Table of maximum atomic spin moment and Fermi velocity for crystals that contain tin

Ran 12 crystals that contain tin in FLEUR MaX-R8.1 with PBEsol. The table lists the resulting maximum atomic spin moment and Fermi velocity. Geometry came from an earlier relaxation with PBE, not with the method used here.

```
crystal            max. spin moment of an atom (μB)  mean Fermi velocity (×10⁵ m/s)
MnCoNiSn (F-43m)                               3.38                            3.20
GaCo2Sn (P4/mmm)                               0.71                            4.31
EuSnN2 (P3m1)                                  6.45                            0.88
CoSn (NiAs type)                               0.88                            4.53
ZnCoNiSn (P4mm)                                0.68                            4.24
TiSn (P-3m1)                                   0.83                            2.48
MnNi2Sn (Heusler)                              3.56                            4.46
FeSn2 (P4/mmm)                                 1.73                            2.69
Fe3Sn (Fm-3m)                                  2.62                            3.30
CoNiSn2 (Pmm2)                                 0.48                            2.96
CoCu2Sn (P4/mmm)                               0.15                            3.50
AlCoRuSn (P4mm)                                0.43                            3.91
```

Sorting by maximum atomic spin moment says little about Fermi velocity here. Largest value of maximum atomic spin moment is for EuSnN2 (6.45 μB). Smallest is for CoCu2Sn (0.15 μB). Mean maximum atomic spin moment for the 7 crystals that contain cobalt: 0.96 μB. For the rest: 3.04 μB.